### Density and transverse speed of sound for crystals that contain mercury

The following values are calculated, not measured: density and transverse speed of sound for 9 crystals that contain mercury, obtained with r2SCAN in GPAW.

```
crystal                     density (g/cm³)  transverse speed of sound (km/s)
HgS (wurtzite)                        7.330                               1.4
SrHg (CsCl type)                      7.591                               1.5
Cd2HgTe2S (P3m1)                      6.203                               1.5
ZnCdHgTe3 (P3m1)                      6.403                               1.6
ZnHgTeSe (Pmm2)                       6.824                               1.7
HgZnTe2 (P-4m2)                       6.810                               1.7
CsHgCl3 (cubic perovskite)            4.816                               1.7
Mg3HgSe2S2 (P3m1)                     4.054                               2.1
Zn3HgSe2S2 (P3m1)                     5.673                               2.1
```

Crystals with a higher transverse speed of sound tend to have a lower density, although the trend is not strict. An exception is ZnHgTeSe: its transverse speed of sound (1.7 km/s) is higher than that of Cd2HgTe2S (1.5 km/s), yet its density (6.824 g/cm³) is higher than that of Cd2HgTe2S (6.203 g/cm³). At the upper end of the density values is SrHg with 7.591 g/cm³. At the lower end is Mg3HgSe2S2 with 4.054 g/cm³.